Using r2SCAN+rVV10 as implemented in VASP 6.6.1, the minimum optical phonon frequency, effective hole mass and effective electron mass were computed for 10 crystals that contain sulfur. The table summarizes these values.

<table>
<tr><th>crystal</th><th>min. optical phonon at Γ (cm⁻¹)</th><th>hole mass (mₑ)</th><th>electron mass (mₑ)</th></tr>
<tr><td>MgHgS2 (R3m)</td><td>-26</td><td>0.6</td><td>0.1</td></tr>
<tr><td>GaInS2 (P-6m2)</td><td>22</td><td>0.5</td><td>0.2</td></tr>
<tr><td>PbS (P6_3mc)</td><td>32</td><td>0.4</td><td>0.2</td></tr>
<tr><td>HgSnS2 (R3m)</td><td>21</td><td>0.8</td><td>0.2</td></tr>
<tr><td>HgPbS2 (R3m)</td><td>18</td><td>0.8</td><td>0.3</td></tr>
<tr><td>WS2 (P6_3/mmc)</td><td>25</td><td>0.7</td><td>0.5</td></tr>
<tr><td>HfSeS (P3m1)</td><td>116</td><td>0.3</td><td>0.6</td></tr>
<tr><td>MoSeS (P-6m2)</td><td>28</td><td>0.8</td><td>0.6</td></tr>
<tr><td>MoS2 (R3m)</td><td>287</td><td>0.7</td><td>0.7</td></tr>
<tr><td>SiS2 (Ibam)</td><td>82</td><td>1.5</td><td>0.9</td></tr>
</table>

The minimum optical phonon frequency and the effective electron mass tend to rise together: most crystals with a higher minimum optical phonon frequency also have a larger effective electron mass. The comparison of GaInS2 with HgPbS2 runs against this pattern. Although GaInS2 has a higher minimum optical phonon frequency (22 cm⁻¹ versus 18 cm⁻¹), its effective electron mass of 0.2 mₑ is smaller than that of HgPbS2 (0.3 mₑ).

PbS and WS2 also do not follow the tendency. Of the two, PbS has the higher minimum optical phonon frequency, 32 cm⁻¹ against 25 cm⁻¹. Its effective electron mass, however, is smaller, at 0.2 mₑ against 0.5 mₑ for WS2. Grouping the table shows a difference in minimum optical phonon frequency: a mean of 4 cm⁻¹ for the 3 crystals that contain mercury, and 85 cm⁻¹ for the rest. Of all the entries, MgHgS2 shows the lowest minimum optical phonon frequency and MoS2 the highest, with values of -26 cm⁻¹ and 287 cm⁻¹ respectively.

By convention, the table gives imaginary phonon frequencies as negative values. When a structure has an imaginary frequency, it is not stable in that form.